# Overview of the calculated density, formation energy and volume per atom of crystals that contain selenium

Listed below are the density, formation energy and volume per atom of 9 crystals that contain selenium, as calculated with PBE+D3(BJ) using VASP.

| crystal | density (g/cm³) | formation energy (eV/atom) | volume per atom (Å³) |
|---|---|---|---|
| SnSeS (Imm2) | 5.549 | −0.197 | 22.9 |
| Zn5CdSe6 (Amm2) | 4.903 | −0.322 | 25.8 |
| SiSe2 (Ibam) | 3.806 | −0.382 | 27.1 |
| Sb2Se2O (P4/nmm) | 6.368 | −0.583 | 21.8 |
| Ti2Sn3Se10 (C2/m) | 5.810 | −0.609 | 23.7 |
| ReMoSeS3 (Pmn2_1) | 7.186 | −0.626 | 17.6 |
| Hf3Sn2Te4Se6 (P3m1) | 7.203 | −0.783 | 27.0 |
| Hf4Te3Se4S (P3m1) | 7.725 | −1.175 | 25.9 |
| Sc2Te2Se (Cm) | 5.859 | −1.233 | 24.0 |

With −0.197 eV/atom, SnSeS has the highest formation energy of all crystals in the table, whereas the formation energy of Sc2Te2Se is lowest, at −1.233 eV/atom. In general, a higher formation energy is accompanied by a lower density. Counter to this tendency, the density of SnSeS (5.549 g/cm³) is higher than that of SiSe2 (3.806 g/cm³), even though the formation energy of SnSeS is higher (−0.197 eV/atom vs −0.382 eV/atom). Another deviation is observed for ReMoSeS3 and Sc2Te2Se. The higher formation energy is obtained for ReMoSeS3 (−0.626 eV/atom, against −1.233 eV/atom for Sc2Te2Se), but the density of ReMoSeS3, 7.186 g/cm³, is higher than the value of 5.859 g/cm³ obtained for Sc2Te2Se.